# Table of crystals of space group P6_3/mmc with their computed elastic constant C11 and transverse speed of sound

Let's start with the table. It holds the elastic constant C11 and transverse speed of sound of 11 crystals of space group P6_3/mmc, all computed with PBE in SIESTA 5.4.2.

```
crystal	C11 (GPa)	transverse speed of sound (km/s)
La2Ir2I	131	1.61
RbLiS	52	2.54
KLiS	64	3.29
CsLiS	48	2.24
Al	127	3.38
InCuO2	158	2.30
Mg	62	3.37
Li3As	93	3.64
ScN	218	4.40
NaLiS	77	3.33
GaCuO2	227	2.99
```

Of all the crystals here, ScN has the highest transverse speed of sound, at 4.40 km/s, and La2Ir2I has the lowest, at 1.61 km/s. If you look for a relation between the elastic constant C11 and the transverse speed of sound here, you won't find a clear one. Going down a group gives a clean trend here: NaLiS 3.33 km/s, KLiS 3.29 km/s, RbLiS 2.54 km/s, CsLiS 2.24 km/s. The transverse speed of sound goes down each time.